This table covers 11 crystals that contain gallium. Its columns show the minimum direct gap, Poisson's ratio and transverse speed of sound. Each value is the result of a calculation with PBE, done in GPAW.

```
crystal      structure  minimum direct gap (eV)  Poisson's ratio  transverse speed of sound (km/s)
AlGaAg2Te4         I-4                     0.58            0.323                              1.77
LiGaS2           I-42d                     2.84            0.293                              2.78
LiGaSeS     I2_12_12_1                     2.41            0.290                              2.38
AlGaInAs3         Imm2                     0.30            0.259                              2.68
AlGaSbP           Pmm2                     0.39            0.251                              2.98
Al2GaSbAs2          Cm                     0.69            0.249                              2.88
Al3GaSb4         P-43m                     0.65            0.246                              2.58
Ga3SbP2          I-4m2                     0.35            0.244                              2.97
AlGa2As3         I-4m2                     0.62            0.243                              2.96
Ga2BP3            P3m1                     0.74            0.239                              3.97
Ga3BAs4          P-43m                     0.57            0.232                              3.09
```

In most cases, the crystal with the higher transverse speed of sound has the lower Poisson's ratio. Not every crystal fits. LiGaS2 has a higher transverse speed of sound than Al3GaSb4, 2.78 km/s against 2.58 km/s. Yet its Poisson's ratio is higher, 0.293 against 0.246. The same happens with AlGaSbP and AlGa2As3. Of the two, AlGaSbP has the higher transverse speed of sound (2.98 km/s against 2.96 km/s). Its Poisson's ratio, though, is higher: 0.251 against 0.243. At the top for Poisson's ratio stands AlGaAg2Te4, with 0.323. At the bottom stands Ga3BAs4, with 0.232.